# Minimum direct gaps across crystals that contain magnesium

The minimum direct gaps below are computed values. We got them with PBEsol0 in VASP, for 18 crystals that contain magnesium. Structures first, then these numbers. The structures were relaxed with PBE. The mean atomic mass is just the formula, worked out. No calculation needed.

```
crystal            structure  minimum direct gap (eV)  mean atomic mass (u)
MgTe2                   Pa-3                     2.52                    93
MgPbSeS                  R3m                     3.40                    86
MgCdSe2                 P3m1                     2.79                    74
MgHgO2                  P3m1                     1.49                    64
MgCdSeS                 P3m1                     2.72                    62
Mg2TeS                  P3m1                     2.92                    52
MgHfO3                  P4mm                     4.56                    50
MgZn2Cd3O6                Cm                     2.34                    49
MgSnO3      cubic perovskite                     4.14                    38
MgZn5O6                P-3m1                     3.47                    37
Mg2HfTiO6              Fm-3m                     3.18                    37
Mg2ScTaO6              Fm-3m                     3.05                    37
MgZnO2                  P3m1                     3.99                    30
SrMgTi2O6               I4mm                     4.96                    30
YMg2VO6                   Cc                     4.35                    28
Mg2TiGeO6                 R3                     5.62                    27
Mg2ScVO6                  Cc                     4.40                    24
MgSiO3                  C2/c                     7.07                    20
```

Which crystal has the largest minimum direct gap? That's MgSiO3, at 7.07 eV. The smallest belongs to MgHgO2, at 1.49 eV. The minimum direct gap and the mean atomic mass mostly pull in opposite directions. The crystals with the larger minimum direct gap tend to have the lower mean atomic mass.

The trend isn't perfect. Compare MgPbSeS with MgZn2Cd3O6. Minimum direct gap: 3.40 eV and 2.34 eV. Mean atomic mass: 86 u and 49 u. So MgPbSeS has the larger minimum direct gap, but its mean atomic mass is higher. Here's another one. MgHfO3 has the larger minimum direct gap, 4.56 eV against 3.47 eV for MgZn5O6. But its mean atomic mass is higher: 50 u against 37 u. There are 3 crystals here that contain cadmium. On average their minimum direct gap is 2.62 eV, against 3.94 eV for the remaining ones.